For 8 crystals of three elements we calculated the band gaps with WC in ABINIT 10.8.3. The values are set out in the following table. The geometries used here are those obtained from an earlier relaxation with PBEsol. The mean atomic mass is not a calculated result: it follows directly from the chemical formula.

| crystal | mean atomic mass (u) | band gap (eV) |
|---|---|---|
| LiCd2Pt (Heusler) | 106.7 | 0.00 |
| TaNbP2 (Pc) | 84.0 | 0.00 |
| Zr2HfN3 (P-6m2) | 67.2 | 0.00 |
| Zn4TeS3 (P3m1) | 60.7 | 0.15 |
| ZrHfO4 (Pmmn) | 55.6 | 4.21 |
| Mg3SbAs (P2/m) | 53.9 | 0.40 |
| MgZn2S3 (P3m1) | 41.9 | 2.22 |
| TiGeO3 (R-3) | 33.7 | 1.13 |

The data suggest that the band gap is generally smaller for crystals with a higher mean atomic mass. Compare ZrHfO4 with TiGeO3: mean atomic mass 55.6 u against 33.7 u, band gap 4.21 eV against 1.13 eV. Here the higher mean atomic mass comes with a larger band gap, contrary to the tendency.